**Effective hole mass, effective electron mass and minimum direct gap of single layers**

Each row is one of 11 single layers. The effective hole mass, effective electron mass and minimum direct gap come from calculations with PBE. The program was FLEUR MaX-R8.1.

| crystal | hole mass (mₑ) | electron mass (mₑ) | minimum direct gap (eV) |
|---|---|---|---|
| HfSe2 | 0.2 | 0.33 | 1.49 |
| Sc2TeSeS | 0.2 | 0.87 | 1.34 |
| Zr3Se5S | 0.2 | 0.39 | 1.20 |
| InI | 0.3 | 0.24 | 2.15 |
| Sn3Se5S | 0.4 | 0.34 | 1.20 |
| Bi2TeSeS | 0.6 | 0.10 | 1.23 |
| PbI2 | 1.3 | 0.28 | 2.86 |
| YCl3 | 1.6 | 2.77 | 5.12 |
| PbCl2 | 1.9 | 0.45 | 3.68 |
| PbBr2 | 2.3 | 0.35 | 3.18 |
| Al2SeS | 2.7 | 0.53 | 2.68 |

Take the averages. The 3 crystals that contain lead come to 1.8 mₑ in effective hole mass, and the rest to 0.8 mₑ. Compare the effective hole mass with the minimum direct gap. In most cases the crystal whose effective hole mass is larger also has the larger minimum direct gap. Compare Sn3Se5S and HfSe2. Sn3Se5S has the larger effective hole mass, 0.4 mₑ against 0.2 mₑ. But its minimum direct gap, 1.20 eV, is smaller than the 1.49 eV of HfSe2.